**Crystals that contain chlorine: transverse speed of sound, mean nearest-neighbour distance and Poisson's ratio**

I calculated the transverse speed of sound, mean nearest-neighbour distance and Poisson's ratio of 12 crystals that contain chlorine with rev-vdW-DF2. The program used was CP2K 2026.2. The results are collected in the table.

| crystal | structure | transverse speed of sound (km/s) | mean nearest-neighbour distance (Å) | Poisson's ratio |
|---|---|---|---|---|
| CuCl | zinc blende | 1.24 | 2.335 | 0.444 |
| SrCaAsCl | Pmmm | 2.82 | 2.923 | 0.215 |
| CsSrBrCl2 | P4mm | 1.70 | 3.059 | 0.295 |
| CsSrBr2Cl | Pm | 1.64 | 3.103 | 0.298 |
| Rb2Ge2I3Cl3 | Pmmm | 1.79 | 2.954 | 0.278 |
| K3BaSe2Cl | P4/mmm | 2.04 | 3.219 | 0.268 |
| LiCl | zinc blende | 2.19 | 2.374 | 0.349 |
| AgCl | zinc blende | 0.33 | 2.598 | 0.493 |
| Rb2Sr2I3Cl3 | Pmmm | 1.63 | 3.183 | 0.303 |
| K2CuAsCl6 | Fm-3m | 2.28 | 2.679 | 0.323 |
| K2CuPCl6 | Fm-3m | 2.44 | 2.653 | 0.316 |
| Rb2Ca2BrCl5 | Cmmm | 2.29 | 2.894 | 0.270 |

Most crystals with a higher Poisson's ratio show a smaller mean nearest-neighbour distance. This does not have to hold for every pair. The trend does not hold for Rb2Sr2I3Cl3 and SrCaAsCl. Rb2Sr2I3Cl3 has a Poisson's ratio of 0.303, while SrCaAsCl has 0.215. However, Rb2Sr2I3Cl3 has a mean nearest-neighbour distance of 3.183 Å, which is larger than the 2.923 Å of SrCaAsCl. AgCl has a Poisson's ratio of 0.493. This is the highest Poisson's ratio in the table. SrCaAsCl has the lowest Poisson's ratio, at 0.215.